# Elastic constant C12, elastic constant C13, elastic constant C11 and Debye temperature for crystals that contain tin, as calculated

Here we collect 9 crystals that contain tin together with their elastic constant C12, elastic constant C13, elastic constant C11 and Debye temperature. Every value was calculated with LDA, using the unnamed code.

| crystal | structure | C12 (GPa) | C13 (GPa) | C11 (GPa) | elastic Debye temperature (K) |
|---|---|---|---|---|---|
| CaSn2PbO6 | P4/mmm | 99 | 97 | 336 | 492.33 |
| SrSn2PbO6 | P4/mmm | 98 | 98 | 329 | 488.46 |
| MoSn2 | P6_222 | 78 | 94 | 251 | 362.65 |
| Sc2CdSnO6 | P-6m2 | 200 | 110 | 234 | 348.00 |
| Li8SnO6 | P6_3cm | 64 | 48 | 138 | 596.27 |
| Si2Sn3C | I-4m2 | 43 | 58 | 137 | 332.84 |
| CaCoNiSn2 | I-4m2 | 56 | 83 | 116 | 207.81 |
| SnTe | R3m | 20 | 38 | 93 | 233.27 |
| Sn2SeS3 | R-3m | 24 | 22 | 79 | 271.06 |

Crystals with a higher elastic constant C11 mostly have a higher Debye temperature as well. SrSn2PbO6 and Li8SnO6 go against the tendency. Although the elastic constant C11 of SrSn2PbO6 is higher (329 GPa versus 138 GPa), its Debye temperature is lower than that of Li8SnO6 (488.46 K versus 596.27 K). Splitting the table in two, we find a mean Debye temperature of 481.26 K for the 4 crystals that contain oxygen and of 281.53 K for the rest.